Calculated density, Fermi velocity and density of states near the Fermi level for crystals of space group R3m

Using LDA in CP2K, we calculated the density, Fermi velocity and density of states near the Fermi level of 10 crystals of space group R3m, which the table below summarizes.

\begin{tabular}{lrrr}
\hline
crystal & density (g/cm³) & mean Fermi velocity (×10⁵ m/s) & DOS within 0.2 eV of the Fermi level (states/eV per atom) \\
\hline
KTiPBr & 3.7 & 1.0 & 0.52 \\
VSiBC & 4.7 & 3.3 & 0.45 \\
VGeBC & 5.3 & 2.4 & 0.54 \\
TiN & 5.6 & 2.9 & 0.20 \\
ZnTe2C & 6.6 & 4.5 & 0.34 \\
GeSnC2 & 6.7 & 4.7 & 0.17 \\
VGaGe2 & 6.9 & 4.4 & 0.67 \\
VGe2Sb & 7.0 & 2.5 & 0.73 \\
HgTe2C & 8.3 & 4.9 & 0.48 \\
InBBi2 & 8.7 & 6.9 & 0.49 \\
\hline
\end{tabular}

The density spans from 3.7 g/cm³ for KTiPBr to 8.7 g/cm³ for InBBi2. The density mostly increases together with the Fermi velocity. Compared with VGe2Sb, ZnTe2C has a higher Fermi velocity (4.5 ×10⁵ m/s against 2.5 ×10⁵ m/s) but a lower density (6.6 g/cm³ against 7.0 g/cm³), contrary to the trend.